The c-axis Drude plasma energy and c-axis product of resistivity and mean free path of 17 crystals of two elements were calculated with PBE in FLEUR, and the results are collected in the following table. The calculations were done on structures relaxed beforehand with a separate method, PBEsol. Unlike the other columns, the mean atomic mass needs no calculation of this kind, since it follows from the formula.

| crystal | c-axis Drude plasma energy (eV) | c-axis product of resistivity and mean free path (×10⁻¹⁶ Ω m²) | mean atomic mass (u) |
|---|---|---|---|
| AgPb (P4/mmm) | 7.71 | 10.569 | 157.5 |
| RhIr (P4/mmm) | 9.78 | 3.756 | 147.6 |
| IrRu (WC type) | 8.10 | 4.715 | 146.6 |
| CuAu (P4/mmm) | 8.41 | 8.679 | 130.3 |
| TaAs (WC type) | 2.29 | 46.773 | 127.9 |
| InAg (WC type) | 7.41 | 11.558 | 111.3 |
| AgPd (P4/mmm) | 6.47 | 11.774 | 107.1 |
| GaAg (WC type) | 7.80 | 10.339 | 88.8 |
| FeRu (WC type) | 7.67 | 3.886 | 78.5 |
| NiTc (P4/mmm) | 6.68 | 4.767 | 77.8 |
| AlIn (P4/mmm) | 12.79 | 5.117 | 70.9 |
| AlAg (R-3m) | 7.12 | 11.886 | 67.4 |
| LiAg (P4/mmm) | 7.67 | 9.267 | 57.4 |
| LiPd (WC type) | 3.52 | 31.303 | 56.7 |
| AlCu (P4/mmm) | 9.03 | 6.615 | 45.3 |
| TiAl (WC type) | 3.62 | 12.052 | 37.4 |
| ZrH2 (I4/mmm) | 3.87 | 17.939 | 31.1 |

If we order the crystals by c-axis Drude plasma energy, the c-axis product of resistivity and mean free path mostly decreases along the list, so a higher c-axis Drude plasma energy tends to come with a smaller c-axis product of resistivity and mean free path. A case that runs against it is AgPb, whose c-axis Drude plasma energy of 7.71 eV exceeds the 6.68 eV of NiTc, while its c-axis product of resistivity and mean free path of 10.569 ×10⁻¹⁶ Ω m² is larger than the value for NiTc, 4.767 ×10⁻¹⁶ Ω m². The same kind of reversal occurs for CuAu relative to FeRu. Here CuAu is the crystal with the higher c-axis Drude plasma energy, 8.41 eV as opposed to 7.67 eV, while its c-axis product of resistivity and mean free path turns out to be larger than that of FeRu (8.679 ×10⁻¹⁶ Ω m² against 3.886 ×10⁻¹⁶ Ω m²).